**Results for crystals that contain zinc: band gap and mean nearest-neighbour distance**

This table gives calculated values of the band gap and mean nearest-neighbour distance for 10 crystals that contain zinc. The calculations used PBE+U and were carried out in VASP 6.6.1. The mean atomic mass given in the table is not a result of the calculations. It follows directly from the chemical formula.

| crystal | band gap (eV) | mean nearest-neighbour distance (Å) | mean atomic mass (u) |
|---|---|---|---|
| Zn2SiSnO6 (R3) | 2.483 | 1.886 | 37.4 |
| ZnO (wurtzite) | 1.450 | 1.965 | 40.7 |
| ZnCdO2 (P3m1) | 0.201 | 2.021 | 52.4 |
| ZnCdF4 (Cmmm) | 3.391 | 2.045 | 42.3 |
| ZnSnO2 (P-4m2) | 0.000 | 2.083 | 54.0 |
| Zn4Se3O (R3m) | 0.198 | 2.277 | 64.3 |
| MgZnCdSnO4 (Pmmm) | 0.000 | 2.333 | 48.1 |
| ZnS (zinc blende) | 2.445 | 2.339 | 48.7 |
| CdZnS2 (P-4m2) | 1.525 | 2.409 | 60.5 |
| Zn4Se3S (R3m) | 1.542 | 2.418 | 66.3 |

The table shows a tendency for the mean atomic mass to increase along with the mean nearest-neighbour distance, such that crystals with a larger mean nearest-neighbour distance mostly have a higher mean atomic mass. One deviation concerns MgZnCdSnO4 and ZnCdO2. The mean nearest-neighbour distance is larger for MgZnCdSnO4, at 2.333 Å against 2.021 Å, but the mean atomic mass of MgZnCdSnO4, 48.1 u, is lower than that of ZnCdO2, 52.4 u. Among the crystals in the table, Zn4Se3S has the largest mean nearest-neighbour distance, at 2.418 Å, and Zn2SiSnO6 has the smallest mean nearest-neighbour distance, at 1.886 Å.